Crystals that contain fluorine, calculated band gap and effective electron mass

We ran PBE calculations in VASP 6.6.1 for 7 crystals that contain fluorine and report their band gap and effective electron mass in the following table.

```
crystal	structure	band gap (eV)	electron mass (mₑ)
Li4AuF5	R-3m	0.5	2.145
HfInN2F	P-6m2	0.6	0.085
Cd3Br3ClF2	Fmm2	1.9	0.281
ZnCdF4	I4_1/a	3.3	0.401
TlBiF4	P-42_1m	3.7	0.885
Ca2ClF3	R3m	5.9	0.557
SrF2	fluorite	6.7	0.515
```

The band gap does not follow the effective electron mass in any clear way in this set. The largest effective electron mass belongs to Li4AuF5, at 2.145 mₑ. The smallest belongs to HfInN2F, at 0.085 mₑ.